**The bulk modulus, lattice parameter a, Young's modulus and formation energy of crystals with the Heusler structure that contain cobalt**

The table summarizes PET-OMat-S results from UPET 0.3.1 for the bulk modulus, lattice parameter a, Young's modulus and formation energy of 13 crystals with the Heusler structure that contain cobalt.

```
crystal  bulk modulus (GPa)  a (Å)  Young's modulus (GPa)  formation energy (eV/atom)
In2CoCu               101.3   6.36                  72.37                       0.149
Al2CoAg               129.1   6.07                 108.05                      -0.185
TiCo2Hg               154.8   6.07                 112.63                       0.012
FeCo2Sn               154.9   5.99                 124.43                      -0.015
Cr2GaCo               158.4   5.87                 138.92                       0.149
Al2CoCu               145.0   5.83                 161.16                      -0.369
FeCo2Ge               167.8   5.74                 167.87                      -0.167
FeCo2Si               185.5   5.62                 177.08                      -0.367
MnCo2Sb               151.2   6.01                 177.97                      -0.092
TiCo2Sn               156.3   6.08                 227.17                      -0.382
MnCo2Si               208.9   5.63                 250.74                      -0.449
Al2CoRu               184.7   5.87                 270.03                      -0.631
BeAlCo2               184.5   5.48                 270.59                      -0.425
```

For the series FeCo2Si -0.367 eV/atom, FeCo2Ge -0.167 eV/atom, FeCo2Sn -0.015 eV/atom, where only one element changes down a group, the formation energy goes up at every step. In this set the formation energy and the Young's modulus pull in opposite directions: where the formation energy is higher, the Young's modulus is mostly lower. Cr2GaCo does not fit this tendency: its formation energy is higher than that of Al2CoAg (0.149 eV/atom against -0.185 eV/atom), yet its Young's modulus is higher (138.92 GPa against 108.05 GPa).